### On the elastic constant C12, elastic constant C11, elastic constant C44 and lattice parameter a of crystals with the rock-salt structure

Here we turn to 8 crystals with the rock-salt structure. Their elastic constant C12, elastic constant C11, elastic constant C44 and lattice parameter a, as listed in the table, come from calculations with WC performed in Quantum ESPRESSO.

```json
[
  {"crystal": "YSb", "C12 (GPa)": 17, "C11 (GPa)": 164.3, "C44 (GPa)": 23.84, "a (Å)": 6.1202},
  {"crystal": "CsCl", "C12 (GPa)": 5, "C11 (GPa)": 31.8, "C44 (GPa)": 3.85, "a (Å)": 6.9144},
  {"crystal": "GeSe", "C12 (GPa)": 8, "C11 (GPa)": 188.2, "C44 (GPa)": 32.45, "a (Å)": 5.5689},
  {"crystal": "VSe", "C12 (GPa)": 30, "C11 (GPa)": 182.2, "C44 (GPa)": 3.79, "a (Å)": 5.2175},
  {"crystal": "KCl", "C12 (GPa)": 6, "C11 (GPa)": 40.0, "C44 (GPa)": 6.40, "a (Å)": 6.2662},
  {"crystal": "PbSe", "C12 (GPa)": 12, "C11 (GPa)": 140.3, "C44 (GPa)": 17.43, "a (Å)": 6.1019},
  {"crystal": "InAs", "C12 (GPa)": 33, "C11 (GPa)": 150.9, "C44 (GPa)": 17.64, "a (Å)": 5.6593},
  {"crystal": "LaS", "C12 (GPa)": 25, "C11 (GPa)": 219.4, "C44 (GPa)": 23.62, "a (Å)": 5.8204}
]
```

- Crystals with a higher elastic constant C11 tend to have a smaller lattice parameter a.
- A comparison of LaS with VSe runs the other way. With 219.4 GPa against 182.2 GPa, the elastic constant C11 of LaS is higher, while its lattice parameter a, 5.8204 Å against 5.2175 Å, is larger.
- No crystal in the table exceeds LaS in elastic constant C11 (219.4 GPa), and none falls below CsCl (31.8 GPa).